## Calculated basal-plane Drude plasma energy and c-axis product of resistivity and mean free path of crystals of two elements

This table gives basal-plane Drude plasma energy and c-axis product of resistivity and mean free path for 10 crystals of two elements. Calculations done in SIESTA at the LDA level. Geometry came from an earlier relaxation with PBEsol, not with the method used here.

```
crystal	basal-plane Drude plasma energy (eV)	c-axis product of resistivity and mean free path (×10⁻¹⁶ Ω m²)
HfF2 (I4/mmm)	3.09	5.2
TiH2 (I4/mmm)	3.14	14.4
ZrH2 (I4/mmm)	3.68	17.8
HfH2 (I4/mmm)	3.99	18.0
NaLi5 (P-62m)	5.85	11.0
AuPd (P4/mmm)	6.77	12.1
LiCu (P4/mmm)	8.08	8.9
PtIr (R-3m)	8.42	3.9
PtRh (P4/mmm)	9.05	3.1
RhIr (P4/mmm)	10.02	3.7
```

Basal-plane Drude plasma energy and c-axis product of resistivity and mean free path tend to move in opposite directions here. There are exceptions. HfH2 and HfF2 go against this. Basal-plane Drude plasma energy: 3.99 eV for HfH2, 3.09 eV for HfF2. C-axis product of resistivity and mean free path: 18.0 ×10⁻¹⁶ Ω m² for HfH2, 5.2 ×10⁻¹⁶ Ω m² for HfF2. So HfH2 has the higher basal-plane Drude plasma energy but the larger c-axis product of resistivity and mean free path. Close in basal-plane Drude plasma energy, not in c-axis product of resistivity and mean free path. HfF2: 3.09 eV and 5.2 ×10⁻¹⁶ Ω m². TiH2: 3.14 eV and 14.4 ×10⁻¹⁶ Ω m².